The following values of longitudinal speed of sound, Young's modulus and elastic constant C33 were calculated for 16 crystals of space group P4/mmm with PET-OMat-S, using UPET 0.3.1.

```
crystal      longitudinal speed of sound (km/s)  Young's modulus (GPa)  C33 (GPa)
CrW2O9                                    7.294                    260        399
HfAlC2                                    6.583                    301        351
Mn6PtOsN2                                 4.685                    196        334
ScAl2InN4                                 8.559                    336        323
NbCo6Mo                                   6.232                    297        321
Ti2MnFe                                   6.444                    195        317
NbAlCo2                                   6.233                    218        271
Ti2NiMo                                   5.461                    110        265
Nb4Co4NiRu                                5.346                    141        252
LaVSO2                                    6.004                    142        243
VNi2RuSi8                                 6.934                    169        236
MnAl2W                                    5.279                    184        226
Al6Cu3PtRu2                               5.630                    179        207
Ba2TaSbO6                                 5.280                    156        173
SrLaFe2O5                                 5.653                    130        154
Cd2TeS                                    3.713                     66        102
```

The elastic constant C33 ranges from 102 GPa for Cd2TeS to 399 GPa for CrW2O9. In most cases, a higher elastic constant C33 goes with a higher Young's modulus. The tendency does not hold for Ti2NiMo and Al6Cu3PtRu2. Although Ti2NiMo has the higher elastic constant C33, 265 GPa compared with 207 GPa, its Young's modulus of 110 GPa is lower than the 179 GPa of Al6Cu3PtRu2. Likewise, CrW2O9 has a higher elastic constant C33 than ScAl2InN4 (399 GPa and 323 GPa, respectively), while the Young's modulus of CrW2O9 (260 GPa) is lower than that of ScAl2InN4 (336 GPa).